# Volume per atom and density of crystals that contain niobium

UPET 0.3.1 calculations at the PET-OMat-S level were carried out for 6 crystals that contain niobium, and the resulting volume per atom and density are tabulated below. Mean atomic masses are obtained from the formulas alone and were not calculated.

```
crystal           volume per atom (Å³)  density (g/cm³)  mean atomic mass (u)
TaNb2WP4 (Amm2)                 15.678             8.93                 84.31
TaNb3P4 (Cm)                    16.096             7.53                 72.95
Ta3NbO10 (Pm)                   14.213             6.64                 56.84
Nb4CN3 (Pmm2)                   11.264             7.84                 53.21
Nb3CrS6 (P6_322)                17.419             4.99                 52.31
TaNbO5 (I4mm)                   19.490             4.31                 50.55
```

Where the volume per atom is larger, the density is, as a rule, lower. This tendency is not followed by TaNb2WP4 and Ta3NbO10. Although TaNb2WP4 has the larger volume per atom (15.678 Å³ against 14.213 Å³), its density is higher (8.93 g/cm³ against 6.64 g/cm³). Although more room is taken up per atom in TaNb2WP4 than in Ta3NbO10, the density of TaNb2WP4 is higher. The atoms of TaNb2WP4 are heavier on average, with a mean atomic mass of 84.31 u compared with 56.84 u, and density is the mean atomic mass divided by the volume per atom.